We calculated the maximum shift of a host atom, outward shift of the neighbours and defect formation energy of 10 niobium vacancies in crystals that contain carbon with MACE-MPA-0, using MACE, and list them in the table.

| crystal | crystal structure | defect | max. shift of a host atom (Å) | mean outward shift of neighbours (Å) | defect formation energy (eV) |
|---|---|---|---|---|---|
| Hf2NbCN2 | P3m1 | Nb vacancy, cell of 23 atoms | 0.10 | 0.1 | 2.814 |
| Nb2C | Pnma | Nb vacancy (site 1 of 2), cell of 23 atoms | 0.13 | 0.0 | 3.192 |
| HfTaNbC3 | P3m1 | Nb vacancy, cell of 23 atoms | 0.06 | 0.1 | 5.529 |
| TiTa2NbC4 | R3m | Nb vacancy, cell of 31 atoms | 0.06 | 0.0 | 5.242 |
| TaNb3C4 | P-6m2 | Nb vacancy (site 1 of 2), cell of 31 atoms | 0.14 | 0.1 | 4.670 |
| Nb2AsC | P6_3/mmc | Nb vacancy, cell of 31 atoms | 0.08 | 0.0 | 3.400 |
| Ta2NbC3 | Immm | Nb vacancy, cell of 29 atoms | 0.07 | 0.0 | 3.741 |
| TiTaNbC3 | Cm | Nb vacancy, +0.75% biaxial strain in the (10-10) plane, cell of 23 atoms | 0.05 | 0.0 | 5.375 |
| Nb2CN | R-3m | Nb vacancy, cell of 27 atoms | 0.14 | 0.1 | 2.367 |
| TiTaNb2C4 | P2/m | Nb vacancy (site 1 of 2), cell of 31 atoms | 0.06 | 0.0 | 5.245 |

Crystals with a higher defect formation energy tend to have a smaller maximum shift of a host atom. One exception is the Nb vacancy in TaNb3C4, which has a higher defect formation energy than the Nb vacancy in Hf2NbCN2 (4.670 eV against 2.814 eV) but a larger maximum shift of a host atom (0.14 Å against 0.10 Å).

The highest defect formation energy belongs to the Nb vacancy in HfTaNbC3 (5.529 eV) and the lowest to the Nb vacancy in Nb2CN (2.367 eV). If we separate the 6 crystals that contain tantalum from the rest, their mean defect formation energy is 4.967 eV, compared with 2.943 eV for the rest. The defect energies are for neutral defects, with atoms exchanged with the pure elements.